# Crystals that contain strontium compared by effective electron mass and effective hole mass

I run AM05 calculations in SIESTA for 9 crystals that contain strontium, and the table shows the resulting effective electron mass and effective hole mass. The structures come from an earlier relaxation with r2SCAN, not with the method used here. The column with the mean atomic mass needs no calculation beyond the formula.

| crystal | structure | electron mass (mₑ) | hole mass (mₑ) | mean atomic mass (u) |
|---|---|---|---|---|
| Sr2InPO6 | P4/mmm | 0.3 | 0.617 | 42 |
| Cs2SrV4O12 | P4/mmm | 2.3 | 2.727 | 39 |
| Sr2Mg3CdBi2Sb2 | Cm | 0.1 | 0.130 | 102 |
| Ba3SrTa2O9 | P6_3/mmc | 1.3 | 2.422 | 67 |
| Sr2NbAlO6 | P4/mmm | 0.4 | 1.216 | 39 |
| Sr3SeS2 | P-3m1 | 0.4 | 0.516 | 68 |
| SrTa2Bi2O9 | I4/mmm | 0.4 | 1.553 | 72 |
| SrTiBi2O6 | R32 | 0.8 | 0.552 | 65 |
| Sr2TaInO6 | P4/mmm | 0.4 | 0.638 | 57 |

Cs2SrV4O12 has the largest effective hole mass in the table, 2.727 mₑ, and Sr2Mg3CdBi2Sb2 the smallest, 0.130 mₑ. As a rule, though not a strict one, a crystal with a larger effective electron mass also has a larger effective hole mass. Compare SrTiBi2O6 with Sr2NbAlO6. The effective electron mass is 0.8 mₑ for SrTiBi2O6 and 0.4 mₑ for Sr2NbAlO6. The effective hole mass is 0.552 mₑ and 1.216 mₑ. So SrTiBi2O6 has the larger effective electron mass and yet the smaller effective hole mass.